**Computed elastic constant C12 and formation energy of crystals that contain tantalum**

Below you will find 7 crystals that contain tantalum with their elastic constant C12 and formation energy, all of them computed with PET-OMAD-S in UPET.

| crystal | structure | C12 (GPa) | formation energy (eV/atom) |
|---|---|---|---|
| Sc2TaNbN4 | P-6m2 | 146.77 | −1.6992 |
| Ta3Nb2VN6 | P321 | 211.47 | −1.2900 |
| LiTaSe3 | R-3c | 53.88 | −0.7087 |
| TaWB2 | R-3m | 152.29 | −0.4319 |
| TaNb2V3C6 | P-6 | 210.55 | −0.0619 |
| ScTi6Ta | P-6m2 | 92.42 | 0.0586 |
| Ta2CdMo | Heusler | 199.57 | 0.2678 |

The formation energy does not follow the elastic constant C12 in any obvious pattern here. Ta3Nb2VN6 and TaNb2V3C6 are a useful pair here: almost the same elastic constant C12 (211.47 GPa versus 210.55 GPa), but a clearly different formation energy (−1.2900 eV/atom versus −0.0619 eV/atom).